The minimum direct gap, mean nearest-neighbour distance, electron affinity and ionisation energy of films with (100) faces

This table holds calculated values, not measured ones: the minimum direct gap, mean nearest-neighbour distance, electron affinity and ionisation energy of 8 films with (100) faces, obtained with PBE in Quantum ESPRESSO 7.5.

| crystal | crystal structure | film | minimum direct gap (eV) | mean nearest-neighbour distance (Å) | electron affinity (eV) | ionisation energy (eV) |
|---|---|---|---|---|---|---|
| NbVO5(100) | Pmn2_1 | 7.4 Å | 2.172 | 1.7353 | 4.9 | 7.002 |
| TaVO5(100) | Pmn2_1 | 3.8 Å | 2.235 | 1.7581 | 4.7 | 6.949 |
| SiO2(100) | Pna2_1 | 10.3 Å | 2.326 | 1.5855 | 4.6 | 6.961 |
| In3SbAsP(100) | – | 9 Å, As at the surface | 0.564 | 2.6501 | 4.1 | 4.688 |
| Mg3Zn2O5(100) | C2/m | 17.5 Å | 0.382 | 2.0571 | 3.9 | 4.265 |
| Sr2RuMoO6(100) | I4/m | 11.2 Å | 0.221 | 2.0364 | 3.8 | 4.016 |
| Cs2S3(100) | Cmc2_1 | 7.8 Å | 1.704 | 2.6175 | 2.4 | 4.137 |
| ScAlO3(100) | C2/m | 12.5 Å | 4.350 | 1.8421 | 2.3 | 6.438 |

I find the largest minimum direct gap for ScAlO3(100), 4.350 eV, and the smallest for Sr2RuMoO6(100), 0.221 eV. A larger minimum direct gap usually goes with a higher ionisation energy here. The tendency does not hold for ScAlO3(100) and NbVO5(100). The minimum direct gap of ScAlO3(100) is 4.350 eV and that of NbVO5(100) is 2.172 eV, but the ionisation energy of ScAlO3(100), 6.438 eV, is lower than the 7.002 eV of NbVO5(100).